## Crystals of space group P-62m that contain germanium: density and lattice parameter a

The table lists the density and lattice parameter a of 11 crystals of space group P-62m that contain germanium, calculated with PET-OMat-S in UPET.

```
crystal    density (g/cm³)   a (Å)
ScFeGe               6.002  6.5257
TiPdGe               7.921  6.6421
GdAgGe               8.665  7.2709
Ni2Ge                8.768  6.5645
FeRhGe               9.032  6.5087
PdMoGe               9.852  6.4496
Pd2Ge               10.256  6.8027
HfMnGe              10.637  6.6220
Hf3Cu4Ge2           11.010  6.3625
HfRhGe              11.807  6.7129
Pt2Ge               16.115  6.7489
```

The data give no clear sign that the lattice parameter a depends on the density. Of all crystals listed, GdAgGe has the largest lattice parameter a (7.2709 Å), while Hf3Cu4Ge2 has the smallest lattice parameter a (6.3625 Å).